Change in volume per atom and distance to the site's neighbours in point defects in crystals that contain hydrogen

Calculations with PBEsol, performed in the unnamed plane-wave code, provide the change in volume per atom and distance to the site's neighbours of 8 point defects in crystals that contain hydrogen, which are shown in the table.

```
crystal      crystal structure                                            defect  change in volume (%)  mean distance to neighbours (Å)
K2MgH4                  I4/mmm  2.78% O, +3.6% biaxial strain in the (001) plane                  0.00                           1.9526
Cs2LiGaH4F2               C2/m                        Sn-doped, cell of 40 atoms                  4.28                           1.9760
MnH4Cl2O2                 C2/m                        Cr-doped, cell of 36 atoms                 -0.40                           2.0036
Li4HN                   I4_1/a                        Si-doped, cell of 60 atoms                  5.42                           2.4307
AcH2                  fluorite                         F-doped, cell of 48 atoms                  0.24                           2.5719
Na2H6SeSO10                 P1                        Pb-doped, cell of 40 atoms                  1.47                           2.5949
Ca2AsH                  P4/mmm                         S-doped, cell of 32 atoms                 -1.54                           3.0417
Th2GaH4                 I4/mcm                        Sn-doped, cell of 42 atoms                  0.98                           3.1665
```

Among the crystals in the table, Si-doped Li4HN has the largest change in volume per atom, at 5.42 %, and S-doped Ca2AsH the smallest, at -1.54 %. Knowing the distance to the site's neighbours of a crystal in this table does not allow a reliable guess at its change in volume per atom. A similar distance to the site's neighbours does not guarantee a similar change in volume per atom. For K2MgH4 with 2.78% O the two values are 1.9526 Å and 0.00 %, and for Sn-doped Cs2LiGaH4F2 they are 1.9760 Å and 4.28 %.